Calculated maximum shift of a host atom, outward shift of the neighbours and density of states near the Fermi level for point defects in crystals that contain titanium

Here we turn to 14 point defects in crystals that contain titanium. Their maximum shift of a host atom, outward shift of the neighbours and density of states near the Fermi level, as calculated with r2SCAN in the unnamed plane-wave code, are listed in the table that follows.

| crystal | crystal structure | defect | max. shift of a host atom (Å) | mean outward shift of neighbours (Å) | DOS within 0.4 eV of the Fermi level (states/eV per atom) |
|---|---|---|---|---|---|
| Zr2HfTiSi8 | Cm | Si vacancy (site 7 of 8), cell of 35 atoms | 0.1 | 0.01 | 0.234 |
| Hf3Ti3C2N4 | Cm | Ti vacancy (next to 2 C and 4 N), cell of 35 atoms | 0.2 | 0.11 | 0.236 |
| ZrTiSi4 | Amm2 | Ti vacancy, cell of 29 atoms | 0.1 | −0.09 | 0.236 |
| TiMoSi2C4 | P3m1 | Si vacancy (site 2 of 2), cell of 31 atoms | 0.3 | 0.26 | 0.242 |
| TiNbSi4 | F222 | Ti-on-Nb antisite, cell of 36 atoms | 0.0 | −0.02 | 0.265 |
| ZrHf3Ti2N6 | C2/m | Ti-on-Hf antisite (site 1 of 2), cell of 24 atoms | 0.1 | −0.02 | 0.384 |
| Ti3Al8W | Amm2 | Al vacancy (next to 8 Al, 2 Ti and 2 W), cell of 35 atoms | 0.1 | −0.02 | 0.459 |
| HfTiIr2Si4 | Pm | Si vacancy (site 3 of 4), cell of 31 atoms | 0.7 | −0.11 | 0.476 |
| Ti4Ni3PtSi4 | Pm | Ni vacancy (site 1 of 3), cell of 23 atoms | 0.1 | −0.13 | 0.535 |
| Ti2N | I4_1/amd | N vacancy, cell of 29 atoms | 0.1 | 0.02 | 0.557 |
| TiPdGe | P-62m | Ti vacancy, cell of 26 atoms | 0.5 | 0.01 | 0.588 |
| Ti2SiGe | C2/m | Ti-on-Ge antisite, +2.4% biaxial strain in the (001) plane, cell of 36 atoms | 0.5 | −0.04 | 0.636 |
| TiCu | P4/mmm | Cu vacancy, cell of 31 atoms | 0.1 | −0.01 | 1.190 |
| Ti | fcc | Ti vacancy, cell of 35 atoms | 0.1 | 0.04 | 1.534 |

Of the crystals in the table, the Ti vacancy in Ti has the highest density of states near the Fermi level, 1.534 states/eV per atom, and the Si vacancy in Zr2HfTiSi8 the lowest, 0.234 states/eV per atom. The density of states near the Fermi level does not appear to follow the maximum shift of a host atom in any clear way across this table. If we separate out the 7 crystals that contain silicon, their mean density of states near the Fermi level comes to 0.375 states/eV per atom, compared with 0.707 states/eV per atom for the others.